**Calculated density, effective hole mass, band gap and mean nearest-neighbour distance of crystals of space group I-42m**

Below are 8 crystals of space group I-42m, each with its density, effective hole mass, band gap and mean nearest-neighbour distance as calculated with PBE in GPAW.

```
crystal       density (g/cm³)  hole mass (mₑ)  band gap (eV)  mean nearest-neighbour distance (Å)
Zr3GeO8                   5.9            1.98            4.0                               1.9621
ZrHf2TiO8                 7.7            1.67            3.3                               1.9907
NaScHf2O6                 6.8            1.25            3.1                               2.1527
Mg2Sc2GaInC4              3.9            4.72            0.3                               2.2462
Mn2InCuTe4                5.4            1.70            0.8                               2.6599
Cu2HgI4                   5.6            0.47            0.6                               2.6836
LiMn2InTe4                4.8            1.31            1.1                               2.7308
Ba4H3Cl4F                 4.1            1.53            3.8                               2.8691
```

The highest density belongs to ZrHf2TiO8 (7.7 g/cm³), the lowest to Mg2Sc2GaInC4 (3.9 g/cm³). A larger mean nearest-neighbour distance tends to go with a lower density in this table.

Counter to this tendency, the density of Cu2HgI4 (5.6 g/cm³) is higher than that of Mg2Sc2GaInC4 (3.9 g/cm³), even though the mean nearest-neighbour distance of Cu2HgI4 is larger (2.6836 Å vs 2.2462 Å). For the 3 crystals that contain oxygen, the mean density comes to 6.8 g/cm³. The remaining crystals average 4.8 g/cm³.

PBE usually gives band gaps below the measured values.